For 16 crystals of space group P4/mmm, maximum atomic spin moment and density of states near the Fermi level were calculated with PBEsol using FLEUR MaX-R8.1. The results are given below. Structures used here come from an earlier relaxation with r2SCAN. The mean atomic mass is not a calculated result. It follows from the chemical formula.

| crystal | max. spin moment of an atom (μB) | mean atomic mass (u) | DOS within 0.2 eV of the Fermi level (states/eV per atom) |
|---|---|---|---|
| Ba2TaFeO6 | 3.5 | 60.7 | 0.241 |
| TaFePb2O6 | 3.4 | 74.7 | 0.292 |
| Al2CoRh | 0.2 | 54.0 | 0.361 |
| MnPt | 3.8 | 125.0 | 0.417 |
| Al4CoPtRh2 | 0.5 | 71.0 | 0.484 |
| NbCo2Pt | 0.5 | 101.5 | 0.514 |
| MnFe2CoPt2 | 3.8 | 102.6 | 0.609 |
| FeNi | 2.7 | 57.3 | 0.646 |
| NbCo2Ni | 0.4 | 67.4 | 0.648 |
| MnFe2PdPt2 | 3.7 | 110.5 | 0.699 |
| HfNbV2N4 | 0.9 | 53.7 | 0.729 |
| MnFePt6 | 3.8 | 160.2 | 0.814 |
| Fe4Co5Ni | 2.8 | 57.7 | 0.887 |
| MnFe2NiPt2 | 3.7 | 102.6 | 0.914 |
| Mn2Pd5Pt | 3.8 | 104.6 | 1.028 |
| Mn2Ni5Pt | 3.3 | 74.8 | 1.046 |

Similar mean atomic mass does not imply similar maximum atomic spin moment: NbCo2Pt (101.5 u, 0.5 μB) and MnFe2CoPt2 (102.6 u, 3.8 μB) are an example. The data show a tendency for maximum atomic spin moment to increase with mean atomic mass: entries with a higher mean atomic mass mostly have a larger maximum atomic spin moment. NbCo2Pt and Ba2TaFeO6 do not follow this tendency. NbCo2Pt has the higher mean atomic mass (101.5 u against 60.7 u), but its maximum atomic spin moment is smaller (0.5 μB against 3.5 μB). Averaged over the 3 entries that contain niobium, the maximum atomic spin moment is 0.6 μB, compared with 3.0 μB for the rest.